Here we collect 11 hydrogen interstitials in crystals that contain tellurium. For each one the table gives the defect formation energy and maximum shift of a host atom, calculated with PBE+D3(BJ) using VASP.

| crystal | crystal structure | defect | defect formation energy (eV) | max. shift of a host atom (Å) |
|---|---|---|---|---|
| Sb4Te3S3 | R3m | H interstitial, cell of 31 atoms | 1.22 | 0.360 |
| BiSbTe2Se | R3m | H interstitial, cell of 31 atoms | 1.16 | 0.282 |
| ScSb3Te2Se4 | R3m | H interstitial, cell of 31 atoms | 1.06 | 0.205 |
| Sb2Te3 | R-3m | H interstitial, cell of 36 atoms | 1.06 | 0.209 |
| Sb2TeSe2 | R-3m | H interstitial, +1% biaxial strain in the (0001) plane, cell of 36 atoms | 0.95 | 0.256 |
| WMoTe4 | P-6m2 | H interstitial, cell of 25 atoms | 0.52 | 0.061 |
| HfTiTe4 | P-3m1 | H interstitial, cell of 25 atoms | 0.48 | 0.259 |
| ZrTe2 | CdI2 type | H interstitial, −0.75% biaxial strain in the (0001) plane, cell of 28 atoms | 0.36 | 0.268 |
| WMoTe2S2 | P-6m2 | H interstitial, −0.75% biaxial strain in the (0001) plane, cell of 25 atoms | 0.18 | 0.035 |
| VTeSe | P-6m2 | H interstitial, cell of 25 atoms | -0.61 | 0.142 |
| Ta2W2Te3Se5 | P3m1 | H interstitial, cell of 37 atoms | -0.99 | 0.052 |

On the whole, a higher defect formation energy goes with a larger maximum shift of a host atom in this table. Expect some exceptions. Compare the H interstitial in ScSb3Te2Se4 with the H interstitial in ZrTe2: the H interstitial in ScSb3Te2Se4 has a higher defect formation energy (1.06 eV versus 0.36 eV), and still its maximum shift of a host atom of 0.205 Å is smaller than the 0.268 Å of the H interstitial in ZrTe2.

All defects here are neutral. Their energies refer to atoms exchanged with the pure elements.